Calculations with PET-OMat-S in UPET 0.3.1 give the elastic constant C11 and bulk modulus for each of the 6 elemental crystals in the table.

\begin{tabular}{lrrr}
\hline
crystal & structure & C11 (GPa) & bulk modulus (GPa) \\
\hline
Au & fcc & 132.73 & 131.4 \\
Al & P6\_3/mmc & 121.82 & 76.9 \\
As & R-3m & 107.06 & 47.1 \\
Se & Pm-3m & 63.23 & 56.3 \\
Bi & R-3m & 54.23 & 27.6 \\
Y & fcc & 46.56 & 35.2 \\
\hline
\end{tabular}

The bulk modulus ranges from 27.6 GPa for Bi to 131.4 GPa for Au. The bulk modulus mostly follows the elastic constant C11: crystals with a higher elastic constant C11 generally show a higher bulk modulus. An exception can be seen in As and Se. With an elastic constant C11 of 107.06 GPa against 63.23 GPa, As has the higher elastic constant C11, and still its bulk modulus is lower: 47.1 GPa against 56.3 GPa for Se.